**Table of density, volume per atom and formation energy, crystals of space group F-43m**

The table lists 11 crystals of space group F-43m with their density, volume per atom and formation energy, calculated with r2SCAN in VASP. The column of mean atomic mass was obtained from the formula alone.

```
crystal    mean atomic mass (u)  density (g/cm³)  volume per atom (Å³)  formation energy (eV/atom)
CsInMoS4                     67              2.0                 54.77                       -0.58
MgSc4CdS8                    41              3.1                 22.05                       -1.95
CsRbZrCl6                    58              3.1                 30.76                       -2.29
CsClO4                       39              3.2                 20.28                       -0.74
CsRbPdBr6                    89              4.5                 33.32                       -1.29
Cu6BiPS8                     55              4.8                 18.79                       -0.27
KNaTaNbO6                    43              5.7                 12.54                       -2.86
GeSn14C                     109              5.7                 31.69                        0.23
Li2AgBi                      83              7.0                 19.49                       -0.41
Cu2AuBi                     133             12.3                 17.94                        0.34
HfAlIrRu                    125             13.6                 15.20                       -1.08
```

The largest volume per atom in the table is found for CsInMoS4 (54.77 Å³), the smallest for KNaTaNbO6 (12.54 Å³). Where the volume per atom is larger, the density is mostly lower. An exception is GeSn14C: its volume per atom is larger than that of CsClO4 (31.69 Å³ against 20.28 Å³), yet its density is higher (5.7 g/cm³ against 3.2 g/cm³). GeSn14C is denser than CsClO4 even though each atom occupies more volume. The reason is the heavier atoms of GeSn14C, with a mean mass of 109 u, compared with 39 u for CsClO4. Density is mean atomic mass over volume per atom. The tendency is also not followed by CsRbPdBr6 when compared with MgSc4CdS8. Although a larger volume per atom is recorded for CsRbPdBr6 (33.32 Å³, against 22.05 Å³ for MgSc4CdS8), its density of 4.5 g/cm³ is higher than that of MgSc4CdS8, which is 3.1 g/cm³. The mean atomic mass of CsRbPdBr6 is 89 u, that of MgSc4CdS8 is 41 u. Since density is this mass divided by the volume per atom, the heavier atoms of CsRbPdBr6 make it the denser crystal, although its volume per atom is larger. A mean volume per atom of 34.78 Å³ is found for the 4 crystals that contain caesium, against 19.67 Å³ for the rest.